Each row gives formation energy and band gap for one of 14 crystals of space group I-42d. The numbers were calculated with WC, using SIESTA.

| crystal | formation energy (eV/atom) | band gap (eV) |
|---|---|---|
| ZnGeN2 | −0.48 | 1.64 |
| CaGeN2 | −0.95 | 2.63 |
| GaAgTe2 | −0.16 | 0.24 |
| MgSiAs2 | −0.31 | 1.24 |
| AlAgTe2 | −0.25 | 1.20 |
| GaCuSe2 | −0.41 | 0.15 |
| MgGeN2 | −0.80 | 2.46 |
| La4Sn2Pb | −0.73 | 0.00 |
| CdCN2 | 0.08 | 2.66 |
| ZnSnSb2 | 0.06 | 0.00 |
| InAgS2 | −0.48 | 0.34 |
| CdSnSb2 | 0.04 | 0.00 |
| CdSiAs2 | −0.10 | 0.55 |
| CuInS2 | −0.50 | 0.16 |

The highest formation energy in the table belongs to CdCN2, at 0.08 eV/atom. The lowest belongs to CaGeN2, at −0.95 eV/atom. The table shows no clear link between formation energy and band gap. The 3 crystals that contain germanium have a mean formation energy of −0.74 eV/atom. The others average −0.25 eV/atom.

With WC, calculated band gaps usually come out below the measured values.